## Results for point defects in crystals that contain lanthanum: gap between filled and empty levels and maximum shift of a host atom

This table collects calculated gap between filled and empty levels and maximum shift of a host atom for 9 point defects in crystals that contain lanthanum, obtained with PBE in Quantum ESPRESSO.

```
crystal     crystal structure                                             defect  gap between filled and empty levels (eV)  max. shift of a host atom (Å)
La2TiBiO6                  R3                   H interstitial, cell of 31 atoms                                      0.90                           0.52
La2Se2S                 P-6m2         La vacancy (3-fold site), cell of 34 atoms                                      0.00                           0.45
La2CrAlO6                 R-3                La-on-Al antisite, cell of 40 atoms                                      1.43                           0.41
LaZnSbO                P4/nmm                       Sb vacancy, cell of 31 atoms                                      0.00                           0.34
LaYO3                    P3m1                 Y-on-La antisite, cell of 30 atoms                                      4.00                           0.22
La3CuGeSe7               P6_3  Ge-on-Se antisite (site 1 of 3), cell of 24 atoms                                      0.28                           0.12
LaPd3Se4                Pm-3n                       Pd vacancy, cell of 31 atoms                                      0.00                           0.10
LaYAl2O6                  R32                       La vacancy, cell of 39 atoms                                      0.00                           0.10
La3YO6                   P3m1          O vacancy (site 3 of 6), cell of 29 atoms                                      0.74                           0.09
```

The 3 crystals that contain yttrium have a mean gap between filled and empty levels of 1.58 eV, the others a mean of 0.43 eV. No clear tendency links the gap between filled and empty levels of these crystals to their maximum shift of a host atom.